### Table of entropy at 298 K, linear thermal expansion coefficient at 300 K and longitudinal speed of sound for crystals that contain calcium

For 17 crystals that contain calcium, the entropy at 298 K, linear thermal expansion coefficient at 300 K and longitudinal speed of sound were calculated with PBEsol in VASP 6.6.1 and are given in the table.

```
crystal,entropy at 298 K (J/(K·mol of atoms)),linear thermal expansion at 300 K (×10⁻⁶/K),longitudinal speed of sound (km/s)
CaAuAs (half-Heusler),42,19.4,3.55
CaZnSbF (P4/nmm),36,19.2,3.62
Ca2Bi (I4/mmm),42,18.0,3.62
Ca3PbTe4 (Pm-3m),45,17.1,3.67
CaPbSe2 (P4/mmm),43,16.3,3.87
CaMgCdSb2 (P3m1),41,14.3,3.94
Sr5CaBi2N2 (I4/mmm),39,13.5,4.27
Sr2CaSbN (P4/mmm),36,13.2,4.95
Ca2As (I4/mmm),37,19.1,5.09
SrCa3Br2N2 (Pm),31,16.5,5.16
CaZn2P2 (P-3m1),30,12.8,5.79
SrCa3Zn2N4 (Amm2),25,11.3,5.95
CaSi2 (CdI2 type),27,11.8,6.47
CaSi2 (I4_1/amd),27,12.5,6.48
CaMgGe2O6 (R-3),16,7.7,6.91
CaO (rock salt),20,11.8,8.07
CaMgSi2O6 (R-3),13,6.7,8.59
```

Crystals with a higher longitudinal speed of sound mostly have a lower entropy at 298 K. CaMgCdSb2 and CaZnSbF do not fit. The longitudinal speed of sound is higher for CaMgCdSb2 (3.94 km/s against 3.62 km/s), while the entropy at 298 K of CaMgCdSb2 is higher (41 J/(K·mol of atoms) against 36 J/(K·mol of atoms)). Of all entries, CaMgSi2O6 has the highest longitudinal speed of sound, at 8.59 km/s, and CaAuAs the lowest, at 3.55 km/s. These results say nothing about whether all the crystals can be made, and some are purely hypothetical.